# The transverse speed of sound and Poisson's ratio of crystals of four elements

The table lists the transverse speed of sound and Poisson's ratio of 11 crystals of four elements. All values were calculated with SevenNet-0 in SevenNet.

| crystal | transverse speed of sound (km/s) | Poisson's ratio |
|---|---|---|
| SiGeSn2O8 (Cmm2) | 4.17 | 0.269 |
| ScAl2InO6 (R3) | 4.16 | 0.283 |
| FeSO4F (C2/c) | 2.94 | 0.226 |
| LiMg2Co3O8 (R3m) | 2.93 | 0.324 |
| HfTiMo2Si8 (P2) | 2.93 | 0.364 |
| TiMoSi2Ge2 (F222) | 2.66 | 0.370 |
| MnFeNi9Pt (P4mm) | 2.43 | 0.364 |
| LiScRhSb (F-43m) | 1.69 | 0.420 |
| In2Ag3BiO6 (C2/m) | 1.66 | 0.401 |
| InCuAgIr (Pmmm) | 1.55 | 0.398 |
| Cs2NiPd2Se4 (Fmmm) | 1.07 | 0.325 |

SiGeSn2O8 has the highest transverse speed of sound here, 4.17 km/s. Cs2NiPd2Se4 has the lowest, 1.07 km/s. Look at the transverse speed of sound and the Poisson's ratio side by side. Where the transverse speed of sound is higher, the Poisson's ratio is mostly lower. One exception is TiMoSi2Ge2 against Cs2NiPd2Se4. TiMoSi2Ge2 has the higher transverse speed of sound (2.66 km/s against 1.07 km/s). Yet its Poisson's ratio is higher: 0.370 against 0.325. FeSO4F and HfTiMo2Si8 are a useful pair. They share nearly the same transverse speed of sound (2.94 km/s and 2.93 km/s). Yet their Poisson's ratio is clearly different (0.226 and 0.364). The 5 crystals that contain oxygen have a mean transverse speed of sound of 3.17 km/s. The others have a mean of 2.06 km/s. Keep one limit in mind. Such calculations cannot show that every crystal here can be made. Some have only been described on paper.